# Crystals that contain chlorine compared by density, band gap and volume per atom

For 10 crystals that contain chlorine, the table gives the density, band gap and volume per atom as calculated with optB88-vdW in CP2K 2026.2.

\begin{tabular}{lrrrr}
\hline
crystal & structure & density (g/cm³) & band gap (eV) & volume per atom (Å³) \\
\hline
LuBi2ClO4 & P4/mmm & 8.4 & 1.1 & 17.1 \\
Au2BrCl & P3m1 & 8.2 & 0.0 & 25.7 \\
CuBiSeCl2 & Cmcm & 5.9 & 0.7 & 23.9 \\
TaInAs2Cl2 & Pm & 5.3 & 0.0 & 26.8 \\
HfTiN2Cl2 & P2\_1/m & 5.0 & 1.2 & 18.0 \\
SnPbCl4 & Pmn2\_1 & 4.8 & 3.3 & 27.2 \\
ZrCl & R-3m & 4.7 & 0.0 & 22.5 \\
Ti2BrN2Cl & Pmm2 & 3.8 & 0.6 & 17.6 \\
Ca3As4P2Cl4 & P3m1 & 3.2 & 0.0 & 24.5 \\
TiCl2F2 & Cmmm & 2.3 & 1.1 & 22.8 \\
\hline
\end{tabular}

In this table, the volume per atom and the band gap show no clear relation. The volume per atom hardly separates TaInAs2Cl2 (26.8 Å³) from SnPbCl4 (27.2 Å³), but the band gap does, with 0.0 eV against 3.3 eV.